For 13 crystals of four elements, I computed the volume per atom and minimum direct gap with the unnamed code at the r2SCAN+D3(BJ)-ATM level, and the results are collected in the following table.

```
crystal	volume per atom (Å³)	minimum direct gap (eV)
ZnHg2TeS2 (Imm2)	26.3	0.210
ZnAg2SnS4 (I-4)	22.7	0.975
ZnCdTeSe (Pmm2)	28.3	1.049
Ti2AlCuO6 (R3)	9.7	1.126
MgCd2SeS2 (P3m1)	25.3	1.686
Ba2ZrTiO6 (P4/mmm)	13.7	2.799
LiPTeO6 (Imma)	11.4	2.814
CaAlAsO (P6_3mc)	18.3	3.018
ZrHfTi2O8 (Cm)	13.2	3.866
TaNbAl2O8 (Cm)	11.7	4.374
NaMgBO3 (C2/c)	9.8	4.689
Hf2SiGeO8 (I-4m2)	11.2	5.723
LiSiNO (Pca2_1)	9.7	6.387
```

As a tendency, the volume per atom and the minimum direct gap run in opposite directions: the crystals whose volume per atom is larger mostly have a minimum direct gap that is smaller. Compared with Ti2AlCuO6, ZrHfTi2O8 has a larger volume per atom, 13.2 Å³ against 9.7 Å³. Its minimum direct gap, however, is larger: 3.866 eV for ZrHfTi2O8 and 1.126 eV for Ti2AlCuO6. The minimum direct gap is largest for LiSiNO and smallest for ZnHg2TeS2, with values of 6.387 eV and 0.210 eV.